Computed maximum zone-centre phonon frequency without LO shift, elastic constant C12 and elastic constant C13, crystals of space group R-3m

For 14 crystals of space group R-3m I calculated the maximum zone-centre phonon frequency without LO shift, elastic constant C12 and elastic constant C13 with LDA, using SIESTA. The results are in the table.

<table>
<tr><th>crystal</th><th>max. phonon at Γ, no LO shift (cm⁻¹)</th><th>C12 (GPa)</th><th>C13 (GPa)</th></tr>
<tr><td>C</td><td>1640</td><td>221</td><td>−15</td></tr>
<tr><td>Sc2CN</td><td>627</td><td>145</td><td>123</td></tr>
<tr><td>ZrPbN2</td><td>560</td><td>88</td><td>92</td></tr>
<tr><td>In2CN</td><td>509</td><td>108</td><td>96</td></tr>
<tr><td>Ti3Pb2S2</td><td>448</td><td>39</td><td>52</td></tr>
<tr><td>SrSi2</td><td>442</td><td>48</td><td>32</td></tr>
<tr><td>Bi2S3</td><td>272</td><td>31</td><td>31</td></tr>
<tr><td>MgPbSe2</td><td>233</td><td>38</td><td>47</td></tr>
<tr><td>CaPbSe2</td><td>207</td><td>30</td><td>45</td></tr>
<tr><td>Bi2Te2S</td><td>198</td><td>24</td><td>29</td></tr>
<tr><td>Bi2Se3</td><td>183</td><td>30</td><td>38</td></tr>
<tr><td>Ga2TeS</td><td>170</td><td>53</td><td>52</td></tr>
<tr><td>SrPbSe2</td><td>149</td><td>27</td><td>43</td></tr>
<tr><td>Sb</td><td>142</td><td>29</td><td>30</td></tr>
</table>

C has the highest maximum zone-centre phonon frequency without LO shift in the table, 1640 cm⁻¹, and Sb has the lowest maximum zone-centre phonon frequency without LO shift, 142 cm⁻¹. Sorting by maximum zone-centre phonon frequency without LO shift roughly sorts by elastic constant C12 too, since higher maximum zone-centre phonon frequencies without LO shift tend to come with higher elastic constants C12. One pair that does not fit is Bi2S3 (maximum zone-centre phonon frequency without LO shift 272 cm⁻¹, elastic constant C12 31 GPa) and Ga2TeS (maximum zone-centre phonon frequency without LO shift 170 cm⁻¹, elastic constant C12 53 GPa). The maximum zone-centre phonon frequency without LO shift of Bi2S3 is higher, and still its elastic constant C12 is lower.